The maximum gap near the Fermi level and substitution energy listed here for 10 point defects in crystals that contain germanium are calculated values (r2SCAN+rVV10, VASP).

| crystal | crystal structure | defect | max. gap near the Fermi level (eV) | substitution energy (eV) |
|---|---|---|---|---|
| Ge2BiSbTe5 | R3m | Sc-doped, cell of 36 atoms | 0.21 | -2.79 |
| GeSb2Te4 | R3m | Mg-doped, cell of 28 atoms | 0.33 | -1.76 |
| GeSb4Te7 | P-3m1 | Cd-doped, cell of 48 atoms | 0.44 | -0.44 |
| GeAs2Te4 | R-3m | Cl-doped, cell of 28 atoms | 0.36 | -0.36 |
| GeSnBi4Te8 | C2/m | Br-doped, cell of 28 atoms | 0.69 | -0.20 |
| Sc2Ge2Te5 | P-3m1 | As-doped, cell of 36 atoms | 0.63 | 0.50 |
| GeBi4Se7 | P-3m1 | Zn-doped, cell of 36 atoms | 0.61 | 0.51 |
| Sc4GeTe7 | P-3m1 | As-doped, cell of 36 atoms | 0.59 | 0.69 |
| Ge8Se7S | Pm | I-doped, cell of 32 atoms | 0.98 | 1.07 |
| GeSe | Pnma | C-doped, cell of 32 atoms | 0.88 | 3.90 |

Crystals with a larger maximum gap near the Fermi level tend to have a higher substitution energy. An exception: Br-doped GeSnBi4Te8 has a larger maximum gap near the Fermi level than As-doped Sc4GeTe7 (0.69 eV against 0.59 eV), yet its substitution energy is lower (-0.20 eV against 0.69 eV). Mean maximum gap near the Fermi level: 0.82 eV for the 3 crystals that contain selenium, 0.46 eV for the remaining ones. The energies refer to neutral defects and to atoms taken from or returned to the pure elements.